For 11 crystals of space group Cm that contain selenium we calculated the density, formation energy, volume per atom and minimum direct gap with r2SCAN+D3(BJ), using GPAW. The results are collected in the table below.

| crystal | density (g/cm³) | formation energy (eV/atom) | volume per atom (Å³) | minimum direct gap (eV) |
|---|---|---|---|---|
| Sb4Te5Se | 6.3 | -0.1441 | 31.60 | 0.26 |
| GeSnBi4Se8 | 7.0 | -0.3770 | 27.98 | 0.19 |
| Ga2TeSe | 5.2 | -0.5414 | 27.44 | 1.46 |
| Ga4TeSe3 | 5.1 | -0.6065 | 26.04 | 1.16 |
| Ga3InSe4 | 5.2 | -0.6666 | 25.77 | 1.17 |
| Ga6TeSe5 | 5.1 | -0.6339 | 25.55 | 1.30 |
| In2SeS | 5.6 | -0.7015 | 25.14 | 1.82 |
| Ga4TeSeS2 | 4.7 | -0.6530 | 24.47 | 1.42 |
| Ga4Se3S | 4.8 | -0.7198 | 23.81 | 1.60 |
| W2Mo2Se3S5 | 7.0 | -0.9082 | 18.84 | 1.64 |
| WMo3Se2S6 | 6.1 | -0.9758 | 18.52 | 1.57 |

In most rows, a higher formation energy is paired with a smaller minimum direct gap. Treat this as a tendency, not a rule. Ga2TeSe and Ga3InSe4 go against this tendency. The formation energy of Ga2TeSe (-0.5414 eV/atom) is higher than that of Ga3InSe4 (-0.6666 eV/atom), yet its minimum direct gap (1.46 eV) is larger than the minimum direct gap of Ga3InSe4 (1.17 eV). Of the crystals listed, In2SeS has the largest minimum direct gap (1.82 eV) and GeSnBi4Se8 has the smallest minimum direct gap (0.19 eV). The mean minimum direct gap is 1.61 eV among the 5 crystals that contain sulfur and 0.92 eV among those that do not.